### Calculated electron affinity and ionisation energy of single layers that contain selenium

In the table that follows, 13 single layers that contain selenium are listed together with their electron affinity and ionisation energy, as calculated with HSE06 in VASP 6.6.1. The geometries had been obtained in advance by relaxation with PBE.

\begin{tabular}{lrr}
\hline
crystal & electron affinity (eV) & ionisation energy (eV) \\
\hline
Y2Se2O & 4.30 & 5.1 \\
BiSb5Te3Se6 & 4.71 & 5.9 \\
SnSeS & 5.22 & 6.8 \\
TiSe2 & 5.30 & 6.8 \\
Mo3Se4S2 & 3.91 & 5.9 \\
HfSe2 & 4.78 & 6.1 \\
VSeS & 5.47 & 6.4 \\
In4Te2SeS & 4.15 & 6.1 \\
ZrSe2 & 4.94 & 6.1 \\
BiAs3Te4Se2 & 4.37 & 5.3 \\
CdSe & 4.41 & 5.6 \\
CrMoGe2Se6 & 4.72 & 6.2 \\
TiTeSe & 5.06 & 6.0 \\
\hline
\end{tabular}

- The ionisation energy and the electron affinity are broadly related in the same sense, a higher ionisation energy usually going with a larger electron affinity.
- Comparison of In4Te2SeS with BiSb5Te3Se6 shows a departure from this pattern. The ionisation energy of In4Te2SeS is higher (6.1 eV compared with 5.9 eV), whereas its electron affinity is smaller (4.15 eV compared with 4.71 eV).
- The largest electron affinity in the table is found for VSeS (5.47 eV), and the smallest electron affinity for Mo3Se4S2 (3.91 eV).